Calculations with MACE-MPA-0 in MACE gave the change in volume per atom and distance to the site's neighbours listed here for 19 point defects in crystals that contain germanium.

| crystal | crystal structure | defect | change in volume (%) | mean distance to neighbours (Å) |
|---|---|---|---|---|
| Hf5Ge3 | P6_3/mcm | 8.33% Al | 0.42 | 2.92 |
| CdGeP2 | I-42d | Br-doped, cell of 32 atoms | 2.61 | 2.85 |
| Ti2Zn3Ge3 | C2/m | Li-doped, cell of 24 atoms | -0.10 | 2.81 |
| TiNbGe4 | F222 | 16.7% Ta | -0.04 | 2.81 |
| GeSn | wurtzite | 5.56% Sb | 1.14 | 2.81 |
| GeS | R3m | 12.5% Sb, −3% biaxial strain in the (0001) plane | 7.35 | 2.78 |
| Ge2SnTeSe2 | P3m1 | 25% P | -6.45 | 2.76 |
| Si2Ge3Sn | Cm | Sb-doped, cell of 36 atoms | 1.30 | 2.63 |
| Si11Ge | P3m1 | Sb-doped, cell of 48 atoms | 0.79 | 2.57 |
| SiGe2 | C2/m | 25% Al | 2.33 | 2.48 |
| Si2Ge | P3m1 | 3.12% P | -0.55 | 2.38 |
| Si5Ge2C | R3m | Ga-doped, cell of 32 atoms | -0.17 | 2.37 |
| Cu2GeSe3 | Imm2 | Si-doped, cell of 30 atoms | -0.77 | 2.35 |
| SiGe3C4 | P-43m | In-doped, cell of 32 atoms | 2.05 | 2.17 |
| MgGeO3 | R-3 | Cu-doped, cell of 40 atoms | 0.24 | 2.14 |
| Sc2Ge2O7 | C2/m | S-doped, cell of 33 atoms | 1.55 | 2.14 |
| Ge5C | P-62m | 25% As | 5.08 | 1.96 |
| ZrHfGe2O8 | I-4 | Sb-doped, cell of 24 atoms | 2.41 | 1.94 |
| Si2GeN4 | Cc | B-doped, cell of 28 atoms | -2.87 | 1.62 |

We saw no clear link between the distance to the site's neighbours and the change in volume per atom of these crystals. For the crystals that contain tin, 3 in all, the mean change in volume per atom came to -1.34 %. The others averaged 1.27 %.